Here we report calculated minimum direct gap and effective hole mass for 6 sheets that contain tungsten. All values come from GLLB-SC calculations run in GPAW 26.7.0. The geometries used throughout were relaxed beforehand with PBE+D3(BJ), a different method from the one used for the properties.

| crystal | form | minimum direct gap (eV) | hole mass (mₑ) |
|---|---|---|---|
| WS2 | single layer | 2.6 | 0.41 |
| W2SeS3 | single layer | 2.5 | 0.43 |
| W2MoTeS5 | single layer | 2.4 | 0.53 |
| W2MoSe3S3 | single layer | 2.3 | 0.49 |
| W2Se3S | single layer | 2.3 | 0.45 |
| WMoSe4 | 2 layers | 1.9 | 1.27 |

Of all the entries, WMoSe4 reaches the largest effective hole mass (1.27 mₑ), while WS2 has the smallest effective hole mass (0.41 mₑ). On the whole, the effective hole mass falls as the minimum direct gap rises.

One exception is given by W2MoTeS5 and W2Se3S: the minimum direct gap is larger for W2MoTeS5 (2.4 eV) than for W2Se3S (2.3 eV), while the effective hole mass is larger for W2MoTeS5 (0.53 mₑ) than for W2Se3S (0.45 mₑ). The 3 crystals that contain molybdenum have a mean effective hole mass of 0.76 mₑ, compared with 0.43 mₑ for the rest.